Calculated with SevenNet-0 in SevenNet 0.13.0: maximum zone-centre phonon frequency without LO shift and longitudinal speed of sound of 10 crystals that contain potassium.

| crystal | structure | max. phonon at Γ, no LO shift (cm⁻¹) | longitudinal speed of sound (km/s) |
|---|---|---|---|
| KPb2 | cubic Laves | 78 | 2.2 |
| KInPt | half-Heusler | 157 | 3.1 |
| KBa4P3O | I4/mcm | 382 | 3.3 |
| KLaO2 | P6_3/mmc | 461 | 5.6 |
| KAuSeO6 | P312 | 629 | 4.0 |
| K2TiTeO6 | Amm2 | 683 | 7.0 |
| KLaSn2O6 | P4/mmm | 716 | 6.2 |
| KLaZr2O6 | Pmm2 | 728 | 6.3 |
| K2TiWO6 | P4/mmm | 786 | 7.5 |
| K2CaH4 | I4/mmm | 1356 | 5.1 |

Longitudinal speed of sound and maximum zone-centre phonon frequency without LO shift tend to rise together. A higher longitudinal speed of sound usually comes with a higher maximum zone-centre phonon frequency without LO shift. The tendency does not always hold. For K2TiTeO6, the longitudinal speed of sound is higher than for K2CaH4 (7.0 km/s against 5.1 km/s), and still its maximum zone-centre phonon frequency without LO shift is lower (683 cm⁻¹ against 1356 cm⁻¹). Of the crystals listed, 7 contain oxygen. For them the longitudinal speed of sound averages 5.7 km/s. The remaining crystals average 3.5 km/s.